Maximum atomic spin moment and density of states near the Fermi level computed for films that contain aluminium

The following data cover 6 films that contain aluminium. For each crystal they give the maximum atomic spin moment and density of states near the Fermi level, calculated with r2SCAN in the unnamed plane-wave code.

```
crystal           crystal structure                     film  max. spin moment of an atom (μB)  DOS within 0.2 eV of the Fermi level (states/eV per atom)
Y5Mn5Al3As2(100)                  –  10 Å, As at the surface                             3.950                                                        0.6
MnAl2Ni(110)                 P4/mmm                    9.9 Å                             3.776                                                        0.5
YMnAl(100)                        –  10 Å, Al at the surface                             3.619                                                        0.8
MnAlCo2(110)                Heusler                    8.0 Å                             3.507                                                        0.5
Al3Fe4(001)                  I4/mmm                    9.8 Å                             2.615                                                        0.3
TiAl2Cu3(100)                     –  11 Å, Ti at the surface                             1.337                                                        0.4
```

Across the table, the density of states near the Fermi level is highest for YMnAl(100) and lowest for Al3Fe4(001). The two values are 0.8 states/eV per atom and 0.3 states/eV per atom. Crystals with a larger maximum atomic spin moment tend to have a higher density of states near the Fermi level. A counterexample is found in Y5Mn5Al3As2(100) and YMnAl(100). With 3.950 μB against 3.619 μB, Y5Mn5Al3As2(100) has the larger maximum atomic spin moment. With 0.6 states/eV per atom against 0.8 states/eV per atom, its density of states near the Fermi level is still lower than that of YMnAl(100).